This table holds 10 point defects in crystals that contain antimony. For each one it gives the change in volume per atom and distance to the site's neighbours, as calculated with WC in SIESTA 5.4.2.

| crystal | crystal structure | defect | change in volume (%) | mean distance to neighbours (Å) |
|---|---|---|---|---|
| InBSbN | P3m1 | 25% Si, −1.2% biaxial strain in the (0001) plane | 4.130 | 1.96 |
| Sr2SbF | P4/mmm | 12.5% O | −0.454 | 2.41 |
| AlIn3SbAsP2 | Pm | 8.33% Zn | −2.104 | 2.49 |
| NiSb3 | Im-3 | 12.5% Fe | −0.683 | 2.53 |
| Ga2SbAs | P-4m2 | Se-doped, cell of 32 atoms | −0.110 | 2.60 |
| CsHgSb | P6_3/mmc | Ge-doped, cell of 24 atoms | −1.460 | 2.66 |
| InSb | zinc blende | Ge-doped, cell of 32 atoms | −0.368 | 2.72 |
| ZnHgSn2Sb4 | I-4 | 20% Tl | 1.042 | 2.89 |
| Li3Sb | P6_3/mmc | Cd-doped, cell of 24 atoms | 0.098 | 2.96 |
| Na3Sb | P6_3/mmc | Cd-doped, cell of 24 atoms | −0.197 | 3.22 |

The change in volume per atom ranges from −2.104 % for AlIn3SbAsP2 with 8.33% Zn to 4.130 % for InBSbN with 25% Si. We see no clear link between the change in volume per atom and the distance to the site's neighbours in these data.